Point defects in crystals that contain hafnium, calculated change in volume per atom and gap between filled and empty levels

Listed are 15 point defects in crystals that contain hafnium with their change in volume per atom and gap between filled and empty levels, all computed at the PBEsol level in the unnamed code.

```
crystal     crystal structure                      defect  change in volume (%)  gap between filled and empty levels (eV)
Na2HfZnO4                C2/m                      25% La                   4.1                                      0.00
Hf3TiO8                 P-43m  Sb-doped, cell of 48 atoms                   1.3                                      0.30
ZrHfSi2O8                  Cm   V-doped, cell of 36 atoms                   1.8                                      0.46
ZrHf2TiO8                C222   N-doped, cell of 48 atoms                   0.3                                      0.51
SrHfO3                   Pnma  Zr-doped, cell of 40 atoms                   0.2                                      4.09
HfW2O8                  P-3m1  Mo-doped, cell of 33 atoms                   0.1                                      3.57
HfO2                 P4_2/nmc                    6.25% Co                   0.5                                      0.30
HfMoAs4                    Cm  Sb-doped, cell of 36 atoms                   1.0                                      0.06
ZrHf3O8                 P-4m2                    8.33% Si                  -1.1                                      4.19
HfTiO4                  F-43m  Ag-doped, cell of 24 atoms                   0.7                                      0.22
HfSiC2                     Cm   P-doped, cell of 32 atoms                   0.0                                      0.00
BaHfN2                 P4/nmm   P-doped, cell of 32 atoms                   3.3                                      0.90
HfTiCo2Sb2                R3m                    14.3% Sc                   0.7                                      0.00
HfSiO4                   P2_1   B-doped, cell of 24 atoms                  -9.4                                      0.18
HfGeO4                  F-43m  In-doped, cell of 24 atoms                  -7.4                                      0.00
```

The change in volume per atom is largest for Na2HfZnO4 with 25% La and smallest for B-doped HfSiO4, at 4.1 % and -9.4 %. No clear link between change in volume per atom and gap between filled and empty levels appears here.